## Calculated mean nearest-neighbour distance, surface energy and work function of films with (10-10) faces

The table gives the mean nearest-neighbour distance, surface energy and work function of 6 films with (10-10) faces, all of which I computed at the r2SCAN+D3(BJ)-ATM level using the unnamed plane-wave code.

| crystal | crystal structure | film | mean nearest-neighbour distance (Å) | surface energy (J/m²) | work function (eV) |
|---|---|---|---|---|---|
| NbS(10-10) | NiAs type | 11.3 Å | 2.4451 | 1.12 | 4.07 |
| CuPd3Sn4(10-10) | P-3m1 | 10.7 Å | 2.6685 | 1.17 | 4.36 |
| Al3Pt2(10-10) | P-3m1 | 3.6 Å | 2.4565 | 2.28 | 4.62 |
| MoN(10-10) | P6_3/mmc | 12.3 Å | 2.1234 | 2.51 | 4.83 |
| Ru2B3(10-10) | P6_3/mmc | 5.0 Å | 1.9716 | 2.91 | 5.05 |
| Ir3W(10-10) | P6_3/mmc | 19.0 Å | 2.6854 | 3.47 | 5.08 |

Every crystal holds the same position whether the table is sorted by surface energy or by work function. I find the highest surface energy for Ir3W(10-10) and the lowest for NbS(10-10), at 3.47 J/m² and 1.12 J/m² respectively.